# Crystals of space group Pmm2: effective electron mass, effective hole mass and volume per atom

Calculations with rVV10 in the unnamed code supply the effective electron mass, effective hole mass and volume per atom of 9 crystals of space group Pmm2, and these values make up the table below.

```
crystal      electron mass (mₑ)  hole mass (mₑ)  volume per atom (Å³)
HfTi2GeO8                   0.5           2.041                11.392
HfTa2GeO8                   0.8           1.758                11.914
Ga2B2AsN3                   0.4           1.511                14.811
ZnGe3O4                     0.8           0.833                15.645
TaPb2BiO6                   0.5           1.397                17.326
Ba2TaBiO6                   1.1           1.122                18.073
ZnSn3O4                     0.6           0.715                18.351
AlGaS2Br2                   0.8           0.649                23.155
ThCa2HfBr12                 1.2           0.999                28.728
```

On the whole, crystals with a larger effective hole mass have a smaller volume per atom. Consider, as a counterexample, Ba2TaBiO6 and ZnGe3O4. The effective hole mass is 1.122 mₑ for Ba2TaBiO6 and 0.833 mₑ for ZnGe3O4, whereas the volume per atom is 18.073 Å³ and 15.645 Å³, so the volume per atom of Ba2TaBiO6 is larger despite its larger effective hole mass. The volume per atom is largest for ThCa2HfBr12, which reaches 28.728 Å³, and smallest for HfTi2GeO8, which has 11.392 Å³.